### Calculated band gaps of crystals of space group P4/mmm

The band gaps in this table rest on calculations with PW91 in ABINIT and cover 20 crystals of space group P4/mmm. The calculations use crystal structures relaxed beforehand with another method, PBEsol. The formula gives the mean atomic mass directly. It is not an outcome of the calculations.

```
crystal     band gap (eV)  mean atomic mass (u)
Ti2CN                0.00                    30
GaAlN2               1.08                    31
Mg2HfTiO6            0.83                    37
Ca2TiPbO6            0.45                    43
HfTiGe2O6            1.28                    47
Ba2TiNbO6            0.00                    51
Ba2TiSnO6            1.89                    54
BaSr2Sn3O9           1.18                    54
NbMoN2               0.00                    54
HfTiSn2O6            1.20                    56
Ca2HfPbO6            0.89                    56
CsRbGe2Cl6           0.63                    58
CsTlGe2Cl6           0.61                    70
Rb2CdPbCl6           1.01                    70
CsRbCl2              4.86                    72
ZrHfC2               0.00                    73
Cs2CdPbCl6           1.12                    80
Cs2PtCl4             2.03                    86
AgRu3                0.00                   103
Cs2PtI4              1.42                   138
```

No clear pattern connects the mean atomic masses in this table with the band gaps. The mean band gap is 2.17 eV for the 3 crystals that contain rubidium and 0.82 eV for all other entries. The mean atomic mass hardly differs between CsRbCl2 and ZrHfC2, at 72 u and 73 u, while the band gap differs clearly, at 4.86 eV and 0.00 eV. Such calculations do not reveal whether each of these crystals can be made. A few of them exist only on paper.